Log entry, point defects in crystals that contain tellurium: maximum shift of a host atom and density of states near the Fermi level

Below are calculated maximum shift of a host atom and density of states near the Fermi level for 8 point defects in crystals that contain tellurium. The method throughout is r2SCAN, and the code is the unnamed code.

```
crystal	crystal structure	defect	max. shift of a host atom (Å)	DOS within 0.4 eV of the Fermi level (states/eV per atom)
In4Te3O3	Cm	In vacancy (site 3 of 4), cell of 29 atoms	1.3	0.185
FeTe2	Pnnm	O interstitial, cell of 25 atoms	0.5	0.143
Ag3BiTe4	C2/m	Bi-on-Ag antisite (site 2 of 2), cell of 24 atoms	0.4	0.379
In4Te3	R-3m	N interstitial, cell of 29 atoms	0.8	0.381
Zr2TiTe6	–	Zr-on-Te antisite (next to 2 Ti and 1 Zr), sheet, cell of 27 atoms	0.4	0.528
NiTe	NiAs type	Ni vacancy, +0.5% biaxial strain in the (0001) plane, cell of 31 atoms	0.1	0.603
TlCu2Te2	I4/mmm	Cu interstitial, cell of 26 atoms	0.4	0.340
Sb3Te2	R-3m	Sb vacancy (6-fold site), cell of 64 atoms	0.1	0.553
```

On the whole, the maximum shift of a host atom goes down as the density of states near the Fermi level goes up. Expect some exceptions. Take the N interstitial in In4Te3 (density of states near the Fermi level 0.381 states/eV per atom, maximum shift of a host atom 0.8 Å) and the Cu interstitial in TlCu2Te2 (density of states near the Fermi level 0.340 states/eV per atom, maximum shift of a host atom 0.4 Å). The first has the higher density of states near the Fermi level, but its maximum shift of a host atom is larger, which goes against the trend. The highest density of states near the Fermi level belongs to the Ni vacancy in NiTe, with 0.603 states/eV per atom, and the lowest density of states near the Fermi level to the O interstitial in FeTe2, with 0.143 states/eV per atom.